SevenNet-l3i5 calculations in SevenNet 0.13.0 gave the minimum optical phonon frequency, mean nearest-neighbour distance and maximum zone-centre phonon frequency without LO shift listed here for 10 crystals of space group R32 that contain oxygen.

| crystal | min. optical phonon at Γ (cm⁻¹) | mean nearest-neighbour distance (Å) | max. phonon at Γ, no LO shift (cm⁻¹) |
|---|---|---|---|
| YScO3 | 155 | 2.168 | 580.29 |
| BaSc2ZrO6 | −231 | 2.085 | 697.99 |
| HfTi2PbO6 | −199 | 2.030 | 567.73 |
| CeAl2PbO6 | −104 | 2.018 | 701.53 |
| LaAl2InO6 | −119 | 1.991 | 726.01 |
| MgSc2NbO6 | −221 | 1.964 | 663.74 |
| CaZrAl2O6 | −186 | 1.950 | 746.73 |
| BaTiAl2O6 | −306 | 1.929 | 779.76 |
| KMg2BO3F2 | −31 | 1.780 | 1242.64 |
| NaBe2BO3F2 | −73 | 1.591 | 1281.74 |

YScO3 tops the table in mean nearest-neighbour distance with 2.168 Å, while NaBe2BO3F2 is at the bottom with 1.591 Å. Where the mean nearest-neighbour distance is larger, the maximum zone-centre phonon frequency without LO shift is usually lower. CeAl2PbO6 goes against this: its mean nearest-neighbour distance is larger than that of MgSc2NbO6 (2.018 Å against 1.964 Å), yet its maximum zone-centre phonon frequency without LO shift is higher (701.53 cm⁻¹ against 663.74 cm⁻¹).

In this table a negative frequency denotes an imaginary mode. Its presence means the structure is unstable as given.